## Results for crystals of the CsCl type: lattice parameter a and transverse speed of sound

The table lists the lattice parameter a and transverse speed of sound of 18 crystals of the CsCl type, calculated with MACE-MPA-0 in MACE.

```
crystal  a (Å)  transverse speed of sound (km/s)
YCu       3.49                             2.413
MnCo      2.87                             3.640
MgAg      3.33                             1.986
TaMo      3.23                             2.384
HfMn      3.17                             2.515
HfPt      3.33                             1.385
HfCu      3.23                             1.965
YAu       3.61                             1.807
FeSi      2.73                             4.846
FeRu      2.96                             3.064
BeNi      2.62                             3.762
HfRu      3.24                             2.548
AlNi      2.88                             3.437
TiRu      3.08                             3.465
ScCu      3.26                             2.852
InRh      3.24                             2.096
SrHg      4.03                             1.504
YAg       3.65                             2.111
```

In most cases, where the transverse speed of sound is higher, the lattice parameter a is smaller. YCu and HfCu depart from this pattern. The transverse speed of sound is higher for YCu (2.413 km/s) than for HfCu (1.965 km/s), yet the lattice parameter a of YCu, at 3.49 Å, is larger than the 3.23 Å found for HfCu. The tendency also fails for ScCu and TaMo. Of the two, ScCu has the higher transverse speed of sound, at 2.852 km/s against 2.384 km/s, while its lattice parameter a (3.26 Å) is larger than that of TaMo (3.23 Å).